## Elemental crystals: Debye temperature, Poisson's ratio, longitudinal speed of sound and shear modulus

The table below lists the Debye temperature, Poisson's ratio, longitudinal speed of sound and shear modulus of 11 elemental crystals, all calculated with PET-OMat-S in UPET.

```
crystal,elastic Debye temperature (K),Poisson's ratio,longitudinal speed of sound (km/s),shear modulus (GPa)
C (Ia-3),2223.2,0.03,17.589,528.92
Os (hcp),449.3,0.24,5.660,240.69
Ni (I4/mmm),483.8,0.30,6.051,93.34
Ge (I4_1/amd),341.4,0.22,4.626,48.31
Pt (fcc),201.3,0.41,3.879,46.08
Ge (diamond),329.3,0.20,4.710,41.99
Hf (fcc),203.4,0.31,3.264,39.14
Zr (fcc),239.4,0.35,4.274,27.15
Sc (fcc),297.7,0.32,5.023,20.47
Mg (fcc),307.0,0.31,4.972,12.10
Li (hcp),337.3,0.35,5.657,4.31
```

The longitudinal speed of sound ranges from 3.264 km/s for Hf up to 17.589 km/s for C. Crystals with a higher Debye temperature mostly have a higher longitudinal speed of sound as well, though not in every case. Ge (I4_1/amd) and Sc go against it. The Debye temperature of Ge (I4_1/amd) is higher than that of Sc (341.4 K and 297.7 K), but the longitudinal speed of sound of Ge (I4_1/amd) is lower: 4.626 km/s compared with 5.023 km/s.